# Table of distance to the site's neighbours and change in volume per atom for bismuth-doped crystals

Using CP2K at the LDA level, we calculated the distance to the site's neighbours and change in volume per atom of 8 bismuth-doped crystals. The results are tabulated below.

| crystal | crystal structure | defect | mean distance to neighbours (Å) | change in volume (%) |
|---|---|---|---|---|
| As2Te3 | R-3m | Bi-doped, cell of 35 atoms | 2.9283 | −0.61 |
| Mo4Te3Se3S2 | P3m1 | Bi-doped, cell of 36 atoms | 2.8740 | −0.13 |
| Pb2SeS | R-3m | Bi-doped, cell of 28 atoms | 2.8994 | 0.16 |
| Sn2SbCl | R-3m | Bi-doped, cell of 28 atoms | 3.0623 | 0.45 |
| Ge7Sn | P3m1 | Bi-doped, cell of 32 atoms | 2.6771 | 1.17 |
| Al2AsP | Pm | Bi-doped, cell of 48 atoms | 2.6017 | 1.35 |
| SiGe | zinc blende | Bi-doped, cell of 32 atoms | 2.6644 | 2.24 |
| MoS2 | P6_3/mmc | Bi-doped, cell of 24 atoms | 2.8397 | 4.19 |

The distance to the site's neighbours ranges from 2.6017 Å for Bi-doped Al2AsP to 3.0623 Å for Bi-doped Sn2SbCl. Sorting the table by change in volume per atom shows the distance to the site's neighbours generally decreasing, with some exceptions.

Compare Bi-doped Sn2SbCl with Bi-doped Mo4Te3Se3S2: the former has the larger change in volume per atom, at 0.45 % against −0.13 %, but its distance to the site's neighbours of 3.0623 Å is larger than the 2.8740 Å of Bi-doped Mo4Te3Se3S2. Bi-doped MoS2 and Bi-doped Al2AsP provide a further counter-example. The change in volume per atom is larger for Bi-doped MoS2 than for Bi-doped Al2AsP, at 4.19 % and 1.35 % respectively, whereas the distance to the site's neighbours of Bi-doped MoS2 (2.8397 Å) is larger than that of Bi-doped Al2AsP (2.6017 Å).